For 11 crystals of space group P-6m2, I calculated density, density of states near the Fermi level and mean nearest-neighbour distance with r2SCAN+rVV10 in the unnamed plane-wave code, and the table collects them. Mean atomic masses are taken from the formulas rather than calculated.

```
crystal     density (g/cm³)  mean atomic mass (u)  DOS within 0.2 eV of the Fermi level (states/eV per atom)  mean nearest-neighbour distance (Å)
Cr3Co3Ir2              13.0                 89.65                                                       1.00                                2.480
PtRu5                  14.2                116.74                                                       0.88                                2.617
Ni2SeS                  6.7                 57.10                                                       0.63                                2.403
Pt2SeS                 11.9                125.30                                                       0.51                                2.594
TiNbS4                  3.8                 44.84                                                       0.47                                2.457
Sr2NiCuAs2              5.7                 74.55                                                       0.45                                2.662
NbWSe4                  7.6                 98.77                                                       0.44                                2.565
Pd4SiGe                10.2                 87.73                                                       0.44                                2.542
NbMoS4                  4.7                 52.85                                                       0.43                                2.439
Pt4SiGe                16.1                146.84                                                       0.40                                2.519
ZnSiN2                  4.4                 30.37                                                       0.26                                1.801
```

Of all entries, Pt4SiGe shows the highest density, 16.1 g/cm³, and TiNbS4 the lowest, 3.8 g/cm³. There is a tendency for mean atomic mass and density to rise together: where the mean atomic mass is higher, the density is usually higher too. Compare Pt2SeS with Cr3Co3Ir2: Pt2SeS has the higher mean atomic mass, 125.30 u against 89.65 u, while its density of 11.9 g/cm³ is lower than the 13.0 g/cm³ of Cr3Co3Ir2. The reason Pt2SeS is less dense than Cr3Co3Ir2 despite its heavier atoms is the volume per atom, 17.47 Å³ for Pt2SeS against 11.45 Å³ for Cr3Co3Ir2. Since density is mass divided by that volume, the larger volume wins. Averaged over the 3 crystals that contain platinum, the density is 14.1 g/cm³, compared with 7.0 g/cm³ for the rest.